### Results for crystals of space group Pm-3m: volume per atom and density

The table lists the volume per atom and density of 11 crystals of space group Pm-3m, calculated with AM05 in Quantum ESPRESSO. Unlike the other columns, the mean atomic mass was fixed by the formula alone.

```json
[
  {"crystal": "CaB6", "volume per atom (Å³)": 10.018, "mean atomic mass (u)": 14.99, "density (g/cm³)": 2.5},
  {"crystal": "S", "volume per atom (Å³)": 16.377, "mean atomic mass (u)": 32.06, "density (g/cm³)": 3.3},
  {"crystal": "Ca3SiO", "volume per atom (Å³)": 20.386, "mean atomic mass (u)": 32.86, "density (g/cm³)": 2.7},
  {"crystal": "Ca3GeO", "volume per atom (Å³)": 20.554, "mean atomic mass (u)": 41.77, "density (g/cm³)": 3.4},
  {"crystal": "Mn4N", "volume per atom (Å³)": 9.957, "mean atomic mass (u)": 46.75, "density (g/cm³)": 7.8},
  {"crystal": "Ca3SnO", "volume per atom (Å³)": 21.967, "mean atomic mass (u)": 50.99, "density (g/cm³)": 3.9},
  {"crystal": "Ti3InC", "volume per atom (Å³)": 14.801, "mean atomic mass (u)": 54.09, "density (g/cm³)": 6.1},
  {"crystal": "Mn3InC", "volume per atom (Å³)": 11.431, "mean atomic mass (u)": 58.33, "density (g/cm³)": 8.5},
  {"crystal": "Sc3GeSn", "volume per atom (Å³)": 24.360, "mean atomic mass (u)": 65.24, "density (g/cm³)": 4.4},
  {"crystal": "Ca4TeSe3", "volume per atom (Å³)": 27.046, "mean atomic mass (u)": 65.60, "density (g/cm³)": 4.0},
  {"crystal": "Zn4TeSe3", "volume per atom (Å³)": 19.451, "mean atomic mass (u)": 78.25, "density (g/cm³)": 6.7}
]
```

- The density ranged from 2.5 g/cm³ for CaB6 to 8.5 g/cm³ for Mn3InC.
- Where the mean atomic mass was higher, the density was usually higher too.
- A counterexample was Ca4TeSe3 compared with Mn4N. Its mean atomic mass of 65.60 u exceeded the 46.75 u of Mn4N, but its density of 4.0 g/cm³ was lower than the 7.8 g/cm³ of Mn4N.
- Although the atoms of Ca4TeSe3 were heavier, its volume per atom of 27.046 Å³, against 9.957 Å³ for Mn4N, made it the less dense of the two.